# Crystals that contain bromine: computed effective hole mass and band gap

Calculated values of the effective hole mass and band gap are reported for 8 crystals that contain bromine. All calculations were performed with GPAW at the PBE+D3(BJ) level.

```
crystal,hole mass (mₑ),band gap (eV)
GaAgBr4 (C2/m),1.1,1.003
Au4Br3Cl (Imm2),0.8,1.827
Bi3SbS4Br4 (Pm),1.0,1.740
PdBr2 (C2/c),1.6,0.480
Ti3Br5ClF6 (C2),1.2,0.628
Ti3Br4Cl2F6 (C2/m),1.5,0.715
Au2BrCl (I-4m2),0.8,1.787
Cd2Br3Cl (Fmm2),0.9,2.451
```

A broad inverse correlation between band gap and effective hole mass is observed, with a larger band gap mostly going together with a smaller effective hole mass. This tendency is not followed by Cd2Br3Cl and Au2BrCl. Although the band gap of Cd2Br3Cl is larger (2.451 eV against 1.787 eV), its effective hole mass of 0.9 mₑ is larger than the 0.8 mₑ of Au2BrCl.